Listed here are 21 crystals that contain platinum together with their volume per atom and formation energy, each obtained from an SCAN calculation in VASP.

```
crystal           structure  volume per atom (Å³)  formation energy (eV/atom)
CuPt              NiAs type                14.686                       0.302
PtIr                   R-3m                14.180                       0.102
PtSiGe         half-Heusler                16.466                      -0.061
Cu3AgPt2               P3m1                13.529                      -0.104
Pt2WMo               P4/mmm                14.745                      -0.355
Pt3Sn            Cu3Au type                15.784                      -0.383
PdPtTe2               P-3m1                21.194                      -0.383
PtO                P4_2/mmc                12.746                      -0.429
Pd2Pt2GeSn             Pmmm                17.459                      -0.489
PdPt2RuGe4               Pm                15.630                      -0.571
PtS                P4_2/mmc                18.155                      -0.595
VPt3             Cu3Au type                14.317                      -0.637
CoPtSi         half-Heusler                13.252                      -0.650
In2Pt          antifluorite                21.264                      -0.664
Pd2Pt2SiGe             Pmmm                15.575                      -0.670
Ti2Al2NiCu2Pt         P-4m2                13.324                      -0.757
ScPt3B                Pm-3m                14.705                      -0.762
TiAlCoPt               P4mm                13.440                      -0.839
Ti2Al2Cu2PtIr         P-4m2                13.774                      -0.904
K2PtI3Br               Amm2                39.413                      -1.220
Rb2PtF6               P-3m1                15.912                      -2.421
```

Of the crystals in the table, CuPt has the highest formation energy, at 0.302 eV/atom, and Rb2PtF6 has the lowest, at -2.421 eV/atom. Across these crystals, knowing the volume per atom says little about the formation energy. A near match in volume per atom (15.630 Å³ for PdPt2RuGe4, 15.912 Å³ for Rb2PtF6) does not carry over to the formation energy, which is -0.571 eV/atom for PdPt2RuGe4 and -2.421 eV/atom for Rb2PtF6.